Computed formation energy and Young's modulus, crystals that contain tellurium

Given: the formation energy and Young's modulus of 9 crystals that contain tellurium, as calculated with SG4 in VASP.

| crystal | structure | formation energy (eV/atom) | Young's modulus (GPa) |
|---|---|---|---|
| Hg3PbTe4 | P-43m | -0.06 | 13 |
| Ga2TeSe2 | I4_1md | -0.46 | 39 |
| GaAgHg2Te4 | I-42m | -0.15 | 41 |
| AlAgTe2 | P-4m2 | -0.21 | 41 |
| Ga2TeSeS | Cc | -0.49 | 44 |
| InCdAsTe | R3m | -0.20 | 49 |
| In4GeSb2Te | I-42m | -0.03 | 50 |
| AlCuTe2 | Pmn2_1 | -0.18 | 59 |
| SnPb3Te4 | Pm-3m | -0.33 | 70 |

The highest formation energy belongs to In4GeSb2Te, at -0.03 eV/atom, and the lowest formation energy to Ga2TeSeS, at -0.49 eV/atom. Here the Young's modulus does not follow the formation energy in any clear pattern. Those that contain gallium, 3 in all, average -0.37 eV/atom in formation energy. The remaining crystals average -0.17 eV/atom.